# The band gaps of crystals of space group P3m1

In this example, FLEUR MaX-R8.1 and WC were used to calculate the band gaps for 16 crystals of space group P3m1, and the results are collected in the table below. As a preparation step, all crystal structures were relaxed with PBE. Unlike the other columns, the mean atomic mass comes from the formula alone, not from the calculations.

| crystal | mean atomic mass (u) | band gap (eV) |
|---|---|---|
| Hg2TeSe | 151.9 | 0.0 |
| GaInSb2 | 107.0 | 0.0 |
| TaW2Mo2C5 | 80.1 | 0.0 |
| WMoN2 | 77.0 | 0.0 |
| Hf3Mo3CN5 | 75.4 | 0.0 |
| Si2PbC3 | 49.9 | 0.4 |
| ScInN2 | 46.9 | 1.3 |
| B2SbP | 43.6 | 0.3 |
| Ti2Mo2CN3 | 42.7 | 0.0 |
| Al2AsP | 40.0 | 1.6 |
| ScGaN2 | 35.7 | 2.0 |
| Si2SnC3 | 35.2 | 0.7 |
| MgZn2O3 | 33.8 | 1.1 |
| ZnSiN2 | 30.4 | 0.6 |
| LiGaO2 | 27.2 | 0.7 |
| ScAlN2 | 25.0 | 3.0 |

One trend stands out: when the mean atomic mass is higher, the band gap is in most cases smaller. Looking closely, ScInN2 and ZnSiN2 do not fit the pattern. The mean atomic mass is 46.9 u for ScInN2 and 30.4 u for ZnSiN2, while the band gap is 1.3 eV for ScInN2 and 0.6 eV for ZnSiN2, so the band gap of ScInN2 is larger. A second exception appears when we compare ScGaN2 with LiGaO2. Of the two, ScGaN2 has the higher mean atomic mass (35.7 u against 27.2 u), yet its band gap is larger than that of LiGaO2 (2.0 eV against 0.7 eV). Here is another way to group the data. Taking only the 3 crystals that contain scandium, the mean band gap is 2.1 eV. All the others give 0.4 eV. Compare ScGaN2 and Si2SnC3: their mean atomic mass is nearly the same (35.7 u and 35.2 u), but their band gap differs clearly (2.0 eV and 0.7 eV).

Remember that band gaps from WC tend to be smaller than measured band gaps.